For 17 crystals of four elements we have calculated the volume per atom and elastic constant C33 with SevenNet-0, and the runs were done in SevenNet 0.13.0. The results are tabulated below.

```
crystal      structure  volume per atom (Å³)  C33 (GPa)
Al2In4Sb5As       P3m1                  33.1         69
GaIn2Sb2As        P3m1                  32.1         61
GaIn5As2N4        P31m                  19.0        136
NiCu3PtIr         P3m1                  13.2        242
Ga5SbP2N2          R3m                  18.9         89
Mg5HgSe2S4        P3m1                  25.0         69
CoPdRu2Si8        R-3m                  14.7        215
HfTi2N2O          I4mm                  10.4        428
HfVMoC2            R3m                  12.3        405
La2Ti3AuSi4      P-4m2                  19.8        174
Ga2In3As3N2        R3m                  21.8         93
ZnInNiP           P3m1                  17.9         64
Mg2Cd2TeSe3       P3m1                  30.1         66
Ti2Nb2Co5Ni     P4/mmm                  13.3        198
KLiNb2O6            R3                  13.2        157
Cs2Sc2SO3         R-3m                  27.6         70
SnPb3Te3Se      P4/mmm                  33.5        102
```

Taken across the table, the crystals with the larger volume per atom mostly show the lower elastic constant C33. Compare SnPb3Te3Se and ZnInNiP. Although SnPb3Te3Se has the larger volume per atom (33.5 Å³, with 17.9 Å³ for ZnInNiP), its elastic constant C33 is higher, at 102 GPa against 64 GPa. The highest elastic constant C33 in the table belongs to HfTi2N2O (428 GPa), and the lowest to GaIn2Sb2As (61 GPa). Averaged over the 3 crystals that contain titanium, the elastic constant C33 is 267 GPa. For the remainder the average is 131 GPa.